**Crystals that contain platinum and their calculated basal-plane product of resistivity and mean free path, c-axis Drude plasma energy and mean nearest-neighbour distance**

This brief covers 7 crystals that contain platinum. Their basal-plane product of resistivity and mean free path, c-axis Drude plasma energy and mean nearest-neighbour distance, as listed in the table, were calculated with PBEsol in VASP.

| crystal | structure | basal-plane product of resistivity and mean free path (×10⁻¹⁶ Ω m²) | c-axis Drude plasma energy (eV) | mean nearest-neighbour distance (Å) |
|---|---|---|---|---|
| AlCoPt2 | R3m | 6.499 | 3.7 | 2.52 |
| PtRu2 | P6_3/mmc | 4.897 | 6.5 | 2.61 |
| FeCuPt2 | P4/mmm | 8.625 | 6.2 | 2.63 |
| AlCuPt2 | I-4m2 | 15.075 | 7.3 | 2.65 |
| MnCoPdPt | P4mm | 7.407 | 5.0 | 2.63 |
| PtRhIr2 | I4/mmm | 3.944 | 8.5 | 2.71 |
| NiCu3Pt | P3m1 | 16.297 | 5.1 | 2.40 |

Crystals with a larger mean nearest-neighbour distance tend to have a higher c-axis Drude plasma energy as well. The tendency does not hold for MnCoPdPt and PtRu2. Although MnCoPdPt has a larger mean nearest-neighbour distance (2.63 Å, against 2.61 Å for PtRu2), its c-axis Drude plasma energy of 5.0 eV is lower than the 6.5 eV of PtRu2.